# Crystals of space group P-4m2 compared by longitudinal speed of sound, Debye temperature and basal-plane lattice thermal conductivity at 300 K

The following table brings together 10 crystals of space group P-4m2, with longitudinal speed of sound, Debye temperature and basal-plane lattice thermal conductivity at 300 K for each, as calculated with PET-OMAD-S in the program UPET 0.3.1.

```
crystal	longitudinal speed of sound (km/s)	elastic Debye temperature (K)	basal-plane lattice thermal conductivity at 300 K (W/(m K))
In2SbP	3.9	224	12.8
Be2TeS	5.8	436	62.2
ZnBeS2	6.5	472	34.5
ZnBeSe2	4.9	342	25.9
Cd2TeS	3.5	177	4.9
CuInS2	4.6	269	9.6
HgZnTe2	3.1	164	1.8
CdZnS2	4.7	276	16.3
ScAlN2	8.6	618	109.2
ScAl2Ga3N6	7.7	602	84.3
```

In most cases, the crystals with the higher longitudinal speed of sound are also the ones with the higher basal-plane lattice thermal conductivity at 300 K. Not every crystal follows suit. Although ZnBeS2 exceeds Be2TeS in longitudinal speed of sound, with 6.5 km/s against 5.8 km/s, its basal-plane lattice thermal conductivity at 300 K of 34.5 W/(m K) is lower than that of Be2TeS, which is 62.2 W/(m K). At one end of the range stands ScAlN2, whose basal-plane lattice thermal conductivity at 300 K of 109.2 W/(m K) is the highest here. At the other end is HgZnTe2, with 1.8 W/(m K).